A table of films that contain carbon and their surface energy and mean nearest-neighbour distance

Here are 8 films that contain carbon with their surface energy and mean nearest-neighbour distance. None of these numbers were measured. They come from SevenNet-0 calculations run in SevenNet.

```
crystal	crystal structure	film	surface energy (J/m²)	mean nearest-neighbour distance (Å)
TaNb2C3(001)	Immm	19.0 Å	2.7	2.207
Hf4CN(100)	Cmmm	15.2 Å	1.9	2.234
Ti2Mo2CN(100)	Imm2	4.2 Å	1.9	2.030
ZrHf2CN2(110)	I4mm	4.5 Å	1.3	2.169
Si3GeC2(100)	C2	5.1 Å	0.9	1.904
Al2CS(11-20)	R3m	10.4 Å	0.9	2.010
CaCN2(11-20)	R-3m	3.7 Å	0.5	1.499
Si3Ge2C(11-20)	P3m1	7.3 Å	0.5	2.147
```

In most cases, the crystal with the larger mean nearest-neighbour distance also has the higher surface energy. The tendency does not hold for Si3Ge2C(11-20) and Si3GeC2(100). With 2.147 Å against 1.904 Å, Si3Ge2C(11-20) has the larger mean nearest-neighbour distance, but with 0.5 J/m² against 0.9 J/m², its surface energy is lower.